**Minimum direct gaps of crystals that contain gallium**

We ran WC calculations in FLEUR on 19 crystals that contain gallium, and the table shows the resulting minimum direct gaps. These calculations start from structures that had already been relaxed with PBE. The mean atomic mass is included for reference and is fixed by the formula, not by any calculation. The calculations cannot confirm that all of these crystals can be produced, and some of them have so far existed only on paper.

| crystal | minimum direct gap (eV) | mean atomic mass (u) |
|---|---|---|
| Ga2InN3 (Immm) | 0.3 | 49.38 |
| AlGaIn2N4 (P3m1) | 0.3 | 47.80 |
| GaIn2P3 (P3m1) | 0.3 | 65.38 |
| Sc5GaN6 (C2/m) | 0.4 | 31.55 |
| LiGaO2 (P3m1) | 0.7 | 27.17 |
| Al2GaAs3 (P3m1) | 0.8 | 58.08 |
| Sc3AlGaN5 (Imm2) | 1.0 | 30.16 |
| ScGa2InN4 (Pm) | 1.4 | 44.41 |
| GaAgO2 (P6_3/mmc) | 1.6 | 52.40 |
| GaPSe4 (I-4) | 1.8 | 69.43 |
| AlGaIn2O6 (P-6m2) | 1.8 | 42.23 |
| LuGa3O6 (Cm) | 2.1 | 48.01 |
| MgGa4CdO8 (F-43m) | 2.1 | 38.83 |
| ScGaN2 (P3m1) | 2.1 | 35.67 |
| GaIn2BiO6 (R3) | 2.3 | 60.43 |
| LuGaO3 (P6_3/mmc) | 2.5 | 58.54 |
| ScGaO3 (P6_3/mmc) | 2.7 | 32.54 |
| Al2GaInO6 (R3) | 2.8 | 33.45 |
| Sr2TaGaO6 (I4/m) | 4.0 | 52.19 |

Splitting the table helps here: the 10 crystals that contain oxygen reach a mean minimum direct gap of 2.3 eV, and the remaining ones 0.9 eV. No clear trend links the minimum direct gap to the mean atomic mass in the data shown here.